The band gaps of crystals of space group Cm that contain nitrogen

Calculations with RPBE, run in GPAW, supply the band gaps of the 11 crystals of space group Cm that contain nitrogen in the table. A prior relaxation with PBE supplies the crystal structures for these calculations. The formula alone determines the mean atomic mass, so this column is not a calculated result.

```json
[
  {"crystal": "ScAlGaInN4", "mean atomic mass (u)": 39.1, "band gap (eV)": 1.889},
  {"crystal": "YScAlInN4", "mean atomic mass (u)": 41.5, "band gap (eV)": 1.524},
  {"crystal": "Ti3Mo5CN7", "mean atomic mass (u)": 45.8, "band gap (eV)": 0.000},
  {"crystal": "Ga3As2N", "mean atomic mass (u)": 62.2, "band gap (eV)": 0.000},
  {"crystal": "GaInN2", "mean atomic mass (u)": 53.1, "band gap (eV)": 0.419},
  {"crystal": "Al3Ga5N8", "mean atomic mass (u)": 33.9, "band gap (eV)": 2.659},
  {"crystal": "Al5In3N8", "mean atomic mass (u)": 37.0, "band gap (eV)": 1.708},
  {"crystal": "Al3Ga2InN6", "mean atomic mass (u)": 34.9, "band gap (eV)": 2.025},
  {"crystal": "Ga6As4PN", "mean atomic mass (u)": 63.6, "band gap (eV)": 0.000},
  {"crystal": "AlGaInN3", "mean atomic mass (u)": 42.3, "band gap (eV)": 1.313},
  {"crystal": "GaAlN2", "mean atomic mass (u)": 31.2, "band gap (eV)": 2.872}
]
```

A higher mean atomic mass usually goes with a smaller band gap, although the trend is not strict. One exception involves ScAlGaInN4 and Al5In3N8. Although ScAlGaInN4 has the higher mean atomic mass, with 39.1 u against 37.0 u, its band gap of 1.889 eV is larger than that of Al5In3N8, 1.708 eV. The 7 crystals that contain aluminium have a mean band gap of 1.999 eV, the others one of 0.105 eV.